**Formation energy, density of states near the Fermi level, density and lattice parameter a for crystals of the CsCl type**

The table lists formation energy, density of states near the Fermi level, density and lattice parameter a for 8 crystals of the CsCl type, calculated with OFR2 in VASP 6.6.1.

| crystal | formation energy (eV/atom) | DOS within 0.2 eV of the Fermi level (states/eV per atom) | density (g/cm³) | a (Å) |
|---|---|---|---|---|
| VRu | −0.242 | 1.60 | 9.6 | 2.98 |
| VPt | −0.271 | 1.55 | 13.8 | 3.09 |
| VRh | −0.207 | 1.27 | 9.3 | 3.02 |
| CuPd | −0.106 | 0.96 | 10.8 | 2.96 |
| VCu | 0.283 | 0.88 | 7.6 | 2.92 |
| AuSn | 0.033 | 0.42 | 12.3 | 3.49 |
| CuAg | 0.128 | 0.31 | 10.1 | 3.04 |
| CuAu | −0.038 | 0.30 | 15.2 | 3.05 |

In most cases, the higher the formation energy, the lower the density of states near the Fermi level. VCu and CuAu depart from this. The formation energy of VCu is higher (0.283 eV/atom against −0.038 eV/atom), but its density of states near the Fermi level is higher (0.88 states/eV per atom against 0.30 states/eV per atom). The formation energy of VCu, 0.283 eV/atom, is the highest in the table. That of VPt, −0.271 eV/atom, is the lowest. The 4 crystals that contain copper have a mean formation energy of 0.067 eV/atom, the others one of −0.172 eV/atom.